Survey of crystals of two elements: entropy at 298 K and mean nearest-neighbour distance

Calculations with r2SCAN in VASP 6.6.1 give the entropy at 298 K and mean nearest-neighbour distance of the 10 crystals of two elements listed below. Unlike the other columns, the mean atomic mass comes from the chemical formula, not from the calculations.

<table>
<tr><th>crystal</th><th>entropy at 298 K (J/(K·mol of atoms))</th><th>mean atomic mass (u)</th><th>mean nearest-neighbour distance (Å)</th></tr>
<tr><td>YAl (CsCl type)</td><td>32</td><td>58</td><td>3.1188</td></tr>
<tr><td>TaMo (Cmmm)</td><td>33</td><td>138</td><td>2.7473</td></tr>
<tr><td>Os7Re (P-6m2)</td><td>32</td><td>190</td><td>2.6774</td></tr>
<tr><td>TiMo (Cmmm)</td><td>31</td><td>72</td><td>2.6642</td></tr>
<tr><td>InSe (Pnnm)</td><td>41</td><td>97</td><td>2.6488</td></tr>
<tr><td>Ga2Pd (antifluorite)</td><td>40</td><td>82</td><td>2.5637</td></tr>
<tr><td>VCr3 (Fm-3m)</td><td>22</td><td>52</td><td>2.4728</td></tr>
<tr><td>AlNi (C2/m)</td><td>24</td><td>43</td><td>2.4390</td></tr>
<tr><td>Si7Ge (Amm2)</td><td>20</td><td>34</td><td>2.3586</td></tr>
<tr><td>GaN (rock salt)</td><td>19</td><td>42</td><td>2.1120</td></tr>
</table>

- The highest entropy at 298 K belongs to InSe (41 J/(K·mol of atoms)), the lowest entropy at 298 K to GaN (19 J/(K·mol of atoms)).
- The entropy at 298 K and the mean atomic mass tend to rise together: a higher entropy at 298 K usually comes with a higher mean atomic mass.
- Ga2Pd and Os7Re go against the tendency. With 40 J/(K·mol of atoms) against 32 J/(K·mol of atoms), the entropy at 298 K of Ga2Pd is higher, while its mean atomic mass, 82 u, is lower than that of Os7Re, 190 u.